Below are 7 crystals that contain hafnium. For each, the table gives formation energy and mean nearest-neighbour distance as calculated with SevenNet-0+D3(BJ) in SevenNet. These calculations do not show whether all of these crystals can be made. Some exist only on paper.

| crystal | structure | formation energy (eV/atom) | mean nearest-neighbour distance (Å) |
|---|---|---|---|
| HfO2 | P4_2/mnm | -3.62 | 2.09 |
| ZrHfO4 | P2_1/m | -3.51 | 2.07 |
| ZrHf2SnO8 | I-42m | -3.08 | 2.04 |
| ZrHfTi2O8 | Pmmm | -3.25 | 2.00 |
| Hf5SiN8 | F-43m | -1.66 | 1.99 |
| Hf2SiSnO8 | Imm2 | -2.85 | 1.92 |
| ZrHfSiGeO8 | I-4 | -2.93 | 1.79 |

The largest mean nearest-neighbour distance is that of HfO2, at 2.09 Å. The smallest mean nearest-neighbour distance is that of ZrHfSiGeO8, at 1.79 Å. There is a tendency here. Crystals with a larger mean nearest-neighbour distance usually have a lower formation energy.

Hf5SiN8 goes against this: its mean nearest-neighbour distance is larger than that of ZrHfSiGeO8 (1.99 Å against 1.79 Å), yet its formation energy is higher (-1.66 eV/atom against -2.93 eV/atom). ZrHfTi2O8 and Hf5SiN8 have nearly the same mean nearest-neighbour distance, 2.00 Å and 1.99 Å. Their formation energy differs clearly: -3.25 eV/atom for ZrHfTi2O8, -1.66 eV/atom for Hf5SiN8.